### Crystals of space group R3m that contain sulfur: Young's modulus, minimum optical phonon frequency, elastic constant C13 and elastic constant C12

The 10 crystals of space group R3m that contain sulfur in the table are listed with their Young's modulus, minimum optical phonon frequency, elastic constant C13 and elastic constant C12. These were obtained from calculations with Stillinger-Weber in LAMMPS 22 Jul 2025.

```
crystal	Young's modulus (GPa)	min. optical phonon at Γ (cm⁻¹)	C13 (GPa)	C12 (GPa)
Zn3CdSe3S	89.7	114	44.64	56
Zn2Cd3SeS4	95.9	49	42.76	46
Cd5TeS4	86.7	43	31.74	35
Zn4HgSeS4	76.5	39	61.03	62
Zn3Hg2S5	75.0	39	63.23	67
Cd3Hg2SeS4	81.5	38	36.65	39
Zn4Cd3Se3S4	92.9	35	45.32	46
Zn5Cd2SeS6	87.6	33	55.55	58
Zn3Hg2Se2S3	68.8	32	54.95	57
Hg7Se2S5	60.2	22	44.89	49
```

In most cases, a crystal whose elastic constant C13 is higher also has a higher elastic constant C12. Compare Zn4Cd3Se3S4 with Zn3CdSe3S: the elastic constant C13 is 45.32 GPa and 44.64 GPa, so Zn4Cd3Se3S4 has the higher elastic constant C13. The elastic constant C12 of Zn4Cd3Se3S4 (46 GPa) is nevertheless lower than that of Zn3CdSe3S (56 GPa). In the table, Zn3Hg2S5 has the highest elastic constant C12, at 67 GPa, and Cd5TeS4 has the lowest elastic constant C12, at 35 GPa. Mean elastic constant C12: 56 GPa for the 7 crystals that contain zinc, 41 GPa for the rest.